### Calculated minimum optical phonon frequency and volume per atom of crystals of two elements

We calculated the minimum optical phonon frequency and volume per atom of 8 crystals of two elements with PBE. The calculations used CP2K. The table gives the results.

| crystal | structure | min. optical phonon at Γ (cm⁻¹) | volume per atom (Å³) |
|---|---|---|---|
| SnO2 | C222_1 | −55.17 | 23.55 |
| IrSi | P2_13 | 114.88 | 13.54 |
| TiAl | WC type | 176.53 | 16.72 |
| SiSn | Pmma | 60.98 | 27.82 |
| FeSi | P2_13 | 210.00 | 11.03 |
| Ge5Sn3 | P3m1 | 31.15 | 28.77 |
| FeSi2 | P4/mmm | 222.14 | 12.54 |
| HfAl2 | cubic Laves | 109.70 | 17.29 |

A trend links the two properties. When the minimum optical phonon frequency is higher, the volume per atom is usually smaller. Compare TiAl with IrSi. The minimum optical phonon frequency of TiAl is higher, at 176.53 cm⁻¹ against 114.88 cm⁻¹. But its volume per atom is larger, at 16.72 Å³ against 13.54 Å³. The minimum optical phonon frequency ranges from −55.17 cm⁻¹ for SnO2 to 222.14 cm⁻¹ for FeSi2. In the phonon table, a negative frequency represents an imaginary one. An imaginary frequency implies that the structure is unstable in this form.